**Results for films with (001) faces that contain nickel: work function, mean nearest-neighbour distance and density of states near the Fermi level**

For this sheet I ran PBE calculations in CP2K 2026.2 on 14 films with (001) faces that contain nickel. The table gives the resulting work function, mean nearest-neighbour distance and density of states near the Fermi level.

| crystal | crystal structure | film | work function (eV) | mean nearest-neighbour distance (Å) | DOS within 0.2 eV of the Fermi level (states/eV per atom) |
|---|---|---|---|---|---|
| Ni3B2C(001) | – | 9 Å, C at the surface | 5.098 | 1.8862 | 0.5 |
| NiB(001) | – | 9 Å, B at the surface | 5.173 | 1.9398 | 0.3 |
| Ni3B2P(001) | – | 9 Å, P at the surface | 4.698 | 2.0111 | 0.3 |
| NiS2(001) | Pa-3 | 11.0 Å | 4.752 | 2.1777 | 0.7 |
| NiSi(001) | Pmmn | 9.4 Å | 4.083 | 2.2986 | 0.3 |
| Ni4Si2GeSn(001) | – | 12 Å, Sn at the surface | 4.376 | 2.3368 | 0.4 |
| CoNi2IrSi2Ge2(001) | – | 9 Å, Ir at the surface | 4.546 | 2.3473 | 0.3 |
| AlNi(001) | P2_13 | 4.6 Å | 4.616 | 2.3792 | 0.6 |
| NiW2(001) | I4/mmm | 8.3 Å | 3.830 | 2.4714 | 1.1 |
| VNiAg(001) | – | 8 Å, Ag at the surface | 4.263 | 2.4949 | 0.9 |
| TiAl3Ni(001) | – | 10 Å, Ni at the surface | 4.708 | 2.5200 | 0.8 |
| LaNiSi2(001) | Cmcm | 6.2 Å | 3.750 | 2.5448 | 0.7 |
| Al2Ni(001) | Immm | 12.0 Å | 3.978 | 2.5621 | 0.5 |
| ZrNi(001) | Cmcm | 8.0 Å | 4.000 | 2.5760 | 1.0 |

Crystals with a larger work function mostly have a smaller mean nearest-neighbour distance. I note an exception in TiAl3Ni(001) and NiSi(001): TiAl3Ni(001) has the larger work function (4.708 eV, against 4.083 eV for NiSi(001)), while its mean nearest-neighbour distance of 2.5200 Å is larger than the 2.2986 Å of NiSi(001). The work function is largest for NiB(001), with 5.173 eV, and smallest for LaNiSi2(001), with 3.750 eV. Although Ni3B2P(001) and TiAl3Ni(001) have nearly equal work functions, 4.698 eV and 4.708 eV, their mean nearest-neighbour distances of 2.0111 Å and 2.5200 Å are clearly different. I average the work function separately: 4.990 eV for the 3 crystals that contain boron, and 4.264 eV for the rest.